### Calculated net spin moment per atom and mean nearest-neighbour distance for films with (11-20) faces

Here we have 8 films with (11-20) faces, and for each one the table lists the net spin moment per atom and mean nearest-neighbour distance, which we calculated with PBEsol in Quantum ESPRESSO.

| crystal | crystal structure | film | net moment per atom (μB) | mean nearest-neighbour distance (Å) |
|---|---|---|---|---|
| TaVN2(11-20) | P-6m2 | 5.7 Å | 0.1 | 1.99 |
| Co2NiCu3(11-20) | – | 7 Å, Ni at the surface | 0.6 | 2.37 |
| CoCu(11-20) | – | 7 Å, Co at the surface | 0.8 | 2.36 |
| CoNiPt(11-20) | P3m1 | 6.5 Å | 1.0 | 2.40 |
| MnHgSeS(11-20) | P3m1 | 6.2 Å | 1.2 | 2.39 |
| CoRh(11-20) | WC type | 6.5 Å | 1.4 | 2.45 |
| FePd(11-20) | R-3m | 6.7 Å | 1.7 | 2.54 |
| FeCo(11-20) | R-3m | 6.2 Å | 2.2 | 2.40 |

If you sort by mean nearest-neighbour distance, you'll see that the net spin moment per atom mostly goes up along with it, so a larger mean nearest-neighbour distance tends to come with a larger net spin moment per atom. If you compare CoRh(11-20) with FeCo(11-20), it goes against the trend. CoRh(11-20) has the larger mean nearest-neighbour distance (2.45 Å against 2.40 Å), and still its net spin moment per atom (1.4 μB) is smaller than that of FeCo(11-20) (2.2 μB). For MnHgSeS(11-20) and FeCo(11-20) the mean nearest-neighbour distance hardly differs (2.39 Å and 2.40 Å), while the net spin moment per atom clearly does (1.2 μB and 2.2 μB).